Crystals that contain antimony and their transverse speed of sound, volume per atom and Young's modulus

Calculations with MACE-MPA-0 in MACE gave the transverse speed of sound, volume per atom and Young's modulus of 14 crystals that contain antimony. The table shows the results.

| crystal | structure | transverse speed of sound (km/s) | volume per atom (Å³) | Young's modulus (GPa) |
|---|---|---|---|---|
| Li2TaSbO6 | P4/m | 4.06 | 11.62 | 239.25 |
| Sc2TiSbO6 | R3 | 3.11 | 12.55 | 123.53 |
| Cu12Sn3Sb | Pmm2 | 1.86 | 14.54 | 84.03 |
| TaBi2SbO8 | Immm | 2.73 | 14.68 | 158.31 |
| Na6SbAsO8 | P23 | 2.11 | 15.14 | 38.30 |
| InNi2CuSb | P3m1 | 2.30 | 16.21 | 118.56 |
| Al8In2Sb2As3P5 | Cm | 2.95 | 24.00 | 84.53 |
| AlSb3As2P2 | Pmm2 | 1.57 | 24.60 | 34.54 |
| In2Au2SnSb | P-4m2 | 0.96 | 25.83 | 24.52 |
| InBSb2 | R3m | 1.57 | 26.20 | 38.39 |
| In5SbP4 | I-4 | 2.29 | 28.16 | 66.81 |
| In4SbAsP2 | I-42m | 2.06 | 29.51 | 56.98 |
| Ga2InSb3 | R3 | 2.08 | 31.77 | 60.03 |
| Bi5Sb3 | R3m | 1.14 | 35.40 | 29.09 |

The volume per atom and the Young's modulus tend to move in opposite directions. A larger volume per atom usually goes with a lower Young's modulus. In5SbP4 and Na6SbAsO8 go against this trend. In5SbP4 has the larger volume per atom of the two, 28.16 Å³ against 15.14 Å³. Yet its Young's modulus is higher: 66.81 GPa against 38.30 GPa. Of all crystals here, Bi5Sb3 has the largest volume per atom, with 35.40 Å³. At the other end is Li2TaSbO6, with 11.62 Å³.